For 20 crystals of space group P-3m1 the Fermi velocity and density of states near the Fermi level were computed with PBEsol, using FLEUR, and the results are listed below. The mean atomic mass column comes from the chemical formula alone, not from the calculations.

```
crystal	mean atomic mass (u)	mean Fermi velocity (×10⁵ m/s)	DOS within 0.2 eV of the Fermi level (states/eV per atom)
GeSn	96	4.8	0.2
InAg3	110	10.8	0.3
CuAuSn2	124	11.3	0.3
LiTiO2	22	4.5	0.3
ZnNiSn2	90	8.9	0.4
InAgSn2	115	9.0	0.4
CuPdSb2	103	7.7	0.4
InPdSn2	115	7.3	0.4
HfTaN2	97	5.0	0.4
PdPtS2	91	3.7	0.4
WMoN2	77	7.4	0.4
NbMoAs2	85	4.2	0.5
LiTiS2	30	3.9	0.5
LiTiSe2	53	3.5	0.6
CoPdSn2	101	6.2	0.6
LiTiTe2	78	3.1	0.6
FeNiTe2	92	3.0	0.9
ZrTi	70	2.5	1.0
CoNi2	59	3.1	1.2
Ni2Pd	75	2.6	1.7
```

The highest Fermi velocity in the table belongs to CuAuSn2 (11.3 ×10⁵ m/s), and the lowest to ZrTi (2.5 ×10⁵ m/s). If you compare densities of states near the Fermi level and Fermi velocities, the crystals with the higher densities of states near the Fermi level mostly have the lower Fermi velocities. The trend does not hold everywhere. InAgSn2 has a higher density of states near the Fermi level than GeSn (0.4 states/eV per atom vs. 0.2 states/eV per atom), and still its Fermi velocity (9.0 ×10⁵ m/s) is higher than that of GeSn (4.8 ×10⁵ m/s). The series LiTiO2 4.5 ×10⁵ m/s, LiTiS2 3.9 ×10⁵ m/s, LiTiSe2 3.5 ×10⁵ m/s, LiTiTe2 3.1 ×10⁵ m/s changes one element down a group, and the Fermi velocity decreases each time.